# Crystals of space group Pa-3 that contain oxygen: calculated band gaps

Calculated values of the band gaps are presented for 6 crystals of space group Pa-3 that contain oxygen. The calculations were carried out with FLEUR at the PBE level. The crystal structures had previously been relaxed with PBEsol. Values of the mean atomic mass are derived from the formula rather than from the calculations.

| crystal | band gap (eV) | mean atomic mass (u) |
|---|---|---|
| SnO2 | 0.88 | 50.24 |
| IrO2 | 0.00 | 74.74 |
| InHO2 | 1.80 | 36.96 |
| GeO2 | 1.19 | 34.88 |
| SiO2 | 4.39 | 20.03 |
| RuO2 | 0.00 | 44.36 |

A larger band gap is, for the most part, accompanied by a lower mean atomic mass. One exception is SnO2 relative to RuO2. The band gap is 0.88 eV for SnO2 and 0.00 eV for RuO2, but the mean atomic mass of SnO2, 50.24 u, is higher than the 44.36 u of RuO2. The series SiO2 4.39 eV, GeO2 1.19 eV, SnO2 0.88 eV differs only in one element, taken from successive rows of the same group, and shows a steady decrease in the band gap.